The table lists the density of states near the Fermi level and density of 12 crystals of four elements, all calculated with r2SCAN in VASP 6.6.1.

```
crystal	DOS within 0.2 eV of the Fermi level (states/eV per atom)	density (g/cm³)
Mg3Sb2As2P2 (Cmm2)	0.2	3.65
Cu2PdPtO4 (P2/m)	0.7	9.23
HfTi2VSi4 (Pmm2)	0.5	5.99
Zn2SiSnBi4 (I-4)	0.0	7.09
Cd3SnTe2S2 (P4/mmm)	0.1	6.31
LuYP4C4 (P4/m)	0.4	4.66
CsHgMoS4 (F-43m)	0.6	2.71
NbVCN (R3m)	0.4	6.96
Al2In2Sb3N (R3m)	0.1	5.08
CoNiSiGe (Pmc2_1)	0.3	7.32
InAuPdSn (F-43m)	0.5	11.10
ZnCdCu2O4 (Pm)	0.8	6.08
```

The density and the density of states near the Fermi level show no clear relation in this table. With almost equal density (7.09 g/cm³ for Zn2SiSnBi4, 6.96 g/cm³ for NbVCN), the two crystals still reach quite different values of density of states near the Fermi level, 0.0 states/eV per atom and 0.4 states/eV per atom.